Below are the minimum direct gap and mean nearest-neighbour distance of 20 films that contain aluminium. All values were calculated with r2SCAN using the unnamed code.

| crystal | crystal structure | film | minimum direct gap (eV) | mean nearest-neighbour distance (Å) |
|---|---|---|---|---|
| Al4Sb3As(11-20) | R3m | 6.4 Å | 0.40 | 2.577 |
| Al3InSb3As(11-20) | R3m | 17.3 Å | 0.67 | 2.586 |
| Al5As3P2(11-20) | R3m | 6.0 Å | 0.68 | 2.385 |
| Al2GaAsP2(010) | Imm2 | 5.9 Å | 0.86 | 2.363 |
| AlInP2(11-20) | R3m | 6.0 Å | 0.95 | 2.407 |
| AlCu2BS4(100) | I-4 | 10.1 Å | 1.21 | 2.033 |
| AlBSb2(11-20) | R3m | 4.0 Å | 1.34 | 2.305 |
| Al3GaP2N2(11-20) | P3m1 | 8.7 Å | 1.37 | 2.030 |
| Al2In2PN3(010) | Cm | 7.0 Å | 1.41 | 1.958 |
| Al6SbAs3P2(010) | Cm | 18.2 Å | 1.76 | 2.407 |
| Sc4AlN5(100) | I4/m | 3.5 Å | 1.80 | 2.047 |
| AlGaAsP(010) | Cm | 11.8 Å | 1.89 | 2.368 |
| AlInO3(10-10) | P6_3/mmc | 8.5 Å | 2.11 | 1.901 |
| ScAlN2(010) | Pna2_1 | 3.4 Å | 2.49 | 1.842 |
| AlGaO3(11-20) | R-3 | 7.4 Å | 3.04 | 1.837 |
| Li3Al2GaO6(010) | C2/m | 4.3 Å | 3.07 | 1.855 |
| AlN(110) | zinc blende | 13.9 Å | 3.43 | 1.858 |
| Al2S3(10-10) | R-3c | 5.2 Å | 3.53 | 2.190 |
| Al3GaO6(11-20) | R-3 | 7.3 Å | 3.88 | 1.771 |
| TaAlO4(010) | Pbcn | 11.3 Å | 3.93 | 1.833 |

As a rule, a larger minimum direct gap goes with a smaller mean nearest-neighbour distance in this table, though not in every case. Against the tendency, AlGaAsP(010) has a larger minimum direct gap than AlCu2BS4(100) (1.89 eV against 1.21 eV) and still a mean nearest-neighbour distance that is larger, 2.368 Å against 2.033 Å. The largest mean nearest-neighbour distance in the table belongs to Al3InSb3As(11-20) (2.586 Å), the smallest to Al3GaO6(11-20) (1.771 Å).